# Table of calculated minimum optical phonon frequency, density and maximum zone-centre phonon frequency without LO shift for crystals of four elements

We calculated the minimum optical phonon frequency, density and maximum zone-centre phonon frequency without LO shift of 9 crystals of four elements using rigid-ion Morse as implemented in LAMMPS, and the results are collected in the following table.

```json
[
  {"crystal": "SiGeSn2O8", "structure": "R3m", "min. optical phonon at Γ (cm⁻¹)": -44.49, "density (g/cm³)": 2.73, "max. phonon at Γ, no LO shift (cm⁻¹)": 1037.5},
  {"crystal": "LiAlSn2O6", "structure": "P4/mmm", "min. optical phonon at Γ (cm⁻¹)": -277.64, "density (g/cm³)": 4.94, "max. phonon at Γ, no LO shift (cm⁻¹)": 874.8},
  {"crystal": "SrAl2SnO6", "structure": "Imm2", "min. optical phonon at Γ (cm⁻¹)": -75.60, "density (g/cm³)": 5.61, "max. phonon at Γ, no LO shift (cm⁻¹)": 871.9},
  {"crystal": "BaSc2TiO6", "structure": "R32", "min. optical phonon at Γ (cm⁻¹)": -195.52, "density (g/cm³)": 4.66, "max. phonon at Γ, no LO shift (cm⁻¹)": 862.5},
  {"crystal": "BaAl2SnO6", "structure": "Imm2", "min. optical phonon at Γ (cm⁻¹)": -91.54, "density (g/cm³)": 6.10, "max. phonon at Γ, no LO shift (cm⁻¹)": 853.0},
  {"crystal": "BaTiAl2O6", "structure": "R32", "min. optical phonon at Γ (cm⁻¹)": -202.58, "density (g/cm³)": 4.97, "max. phonon at Γ, no LO shift (cm⁻¹)": 847.4},
  {"crystal": "AlCuSn2O6", "structure": "R3", "min. optical phonon at Γ (cm⁻¹)": 81.84, "density (g/cm³)": 6.80, "max. phonon at Γ, no LO shift (cm⁻¹)": 814.5},
  {"crystal": "CaZnSn2O6", "structure": "R3", "min. optical phonon at Γ (cm⁻¹)": 122.60, "density (g/cm³)": 5.94, "max. phonon at Γ, no LO shift (cm⁻¹)": 744.3},
  {"crystal": "Ba3TiSn2O9", "structure": "P4/mmm", "min. optical phonon at Γ (cm⁻¹)": 89.70, "density (g/cm³)": 6.83, "max. phonon at Γ, no LO shift (cm⁻¹)": 680.7}
]
```

The density is highest for Ba3TiSn2O9 (6.83 g/cm³) and lowest for SiGeSn2O8 (2.73 g/cm³). Across the table, the density generally runs opposite to the maximum zone-centre phonon frequency without LO shift: where the maximum zone-centre phonon frequency without LO shift is higher, the density is usually lower. This trend does not hold for every pair, however. Of LiAlSn2O6 and BaSc2TiO6, LiAlSn2O6 has the higher maximum zone-centre phonon frequency without LO shift (874.8 cm⁻¹ against 862.5 cm⁻¹), yet its density (4.94 g/cm³) is higher than that of BaSc2TiO6 (4.66 g/cm³).

Negative entries among the phonon frequencies in this table stand for imaginary modes, and their presence means that the corresponding structure is unstable in this form.